### Calculated values of formation energy, density of states near the Fermi level and lattice parameter a for crystals of space group Pmm2 that contain antimony

The table lists 7 crystals of space group Pmm2 that contain antimony together with their formation energy, density of states near the Fermi level and lattice parameter a, calculated with LDA in SIESTA.

```json
[
  {"crystal": "In2Ni3Cu3Sb2", "formation energy (eV/atom)": 0.040, "DOS within 0.2 eV of the Fermi level (states/eV per atom)": 0.4, "a (Å)": 4.158},
  {"crystal": "HfTiCuSb3", "formation energy (eV/atom)": -0.339, "DOS within 0.2 eV of the Fermi level (states/eV per atom)": 0.6, "a (Å)": 3.745},
  {"crystal": "In2Ni3Ag3Sb2", "formation energy (eV/atom)": 0.115, "DOS within 0.2 eV of the Fermi level (states/eV per atom)": 0.4, "a (Å)": 4.136},
  {"crystal": "In2Ni3Pd3Sb2", "formation energy (eV/atom)": -0.172, "DOS within 0.2 eV of the Fermi level (states/eV per atom)": 0.5, "a (Å)": 4.184},
  {"crystal": "InAg5SnSb", "formation energy (eV/atom)": 0.066, "DOS within 0.2 eV of the Fermi level (states/eV per atom)": 0.3, "a (Å)": 4.779},
  {"crystal": "In3Sb", "formation energy (eV/atom)": 0.037, "DOS within 0.2 eV of the Fermi level (states/eV per atom)": 0.4, "a (Å)": 3.157},
  {"crystal": "Ag3Sb", "formation energy (eV/atom)": 0.104, "DOS within 0.2 eV of the Fermi level (states/eV per atom)": 0.3, "a (Å)": 3.102}
]
```

The density of states near the Fermi level and the formation energy tend to move in opposite directions across the table. A counterexample is provided by In2Ni3Ag3Sb2 and InAg5SnSb. The density of states near the Fermi level is 0.4 states/eV per atom for In2Ni3Ag3Sb2 and 0.3 states/eV per atom for InAg5SnSb, so that of In2Ni3Ag3Sb2 is higher. The formation energy is 0.115 eV/atom for In2Ni3Ag3Sb2 and 0.066 eV/atom for InAg5SnSb, so that of In2Ni3Ag3Sb2 is higher. The highest formation energy in the table belongs to In2Ni3Ag3Sb2, with 0.115 eV/atom, and the lowest to HfTiCuSb3, with −0.339 eV/atom.